## Calculated gap between filled and empty levels and maximum atomic spin moment of nitrogen interstitials in crystals that contain nitrogen

For 18 nitrogen interstitials in crystals that contain nitrogen, the table lists gap between filled and empty levels and maximum atomic spin moment. These are calculated values, obtained with PBEsol in VASP.

```
crystal     crystal structure                                                                     defect  gap between filled and empty levels (eV)  max. spin moment of an atom (μB)
Al2GaInN4               P-42m                                           N interstitial, cell of 33 atoms                                     0.597                              0.31
Mg3ZnSi4N8                 P1                                           N interstitial, cell of 33 atoms                                     0.529                              0.26
ScAlIn2N4                C2/m                                           N interstitial, cell of 33 atoms                                     0.479                              0.24
Si2GeN4                    Cc                                           N interstitial, cell of 29 atoms                                     0.404                              0.30
Hf2SN2                   Immm                                           N interstitial, cell of 26 atoms                                     0.357                              0.26
Hf3Ge3N8                   R3                                           N interstitial, cell of 29 atoms                                     0.314                              0.27
GaAlN2                   C222  N interstitial, −1.5% biaxial strain in the (110) plane, cell of 33 atoms                                     0.281                              0.28
ScAlInN3                 P3m1                                           N interstitial, cell of 49 atoms                                     0.198                              0.34
MgGeN2                    R3m                                           N interstitial, cell of 29 atoms                                     0.171                              0.26
Si5GeN8                   I-4                                           N interstitial, cell of 29 atoms                                     0.135                              0.33
B6PN5                    P31m                                           N interstitial, cell of 37 atoms                                     0.081                              0.30
Ge3N4                   I-43d                                           N interstitial, cell of 29 atoms                                     0.056                              0.30
BN                zinc blende                                           N interstitial, cell of 55 atoms                                     0.000                              0.27
Mg3NF3                  Pm-3m                                           N interstitial, cell of 29 atoms                                     0.000                              0.30
AlGa3In2N6                 Cm                                           N interstitial, cell of 25 atoms                                     0.000                              0.41
Sc3In2N5                 C2/m                                           N interstitial, cell of 31 atoms                                     0.000                              0.24
Li2SnN2                 P-3m1                                           N interstitial, cell of 31 atoms                                     0.000                              0.30
GaInN2                  P-4m2                                           N interstitial, cell of 33 atoms                                     0.000                              0.28
```

The maximum atomic spin moment and the gap between filled and empty levels seem to vary quite independently of each other in these crystals.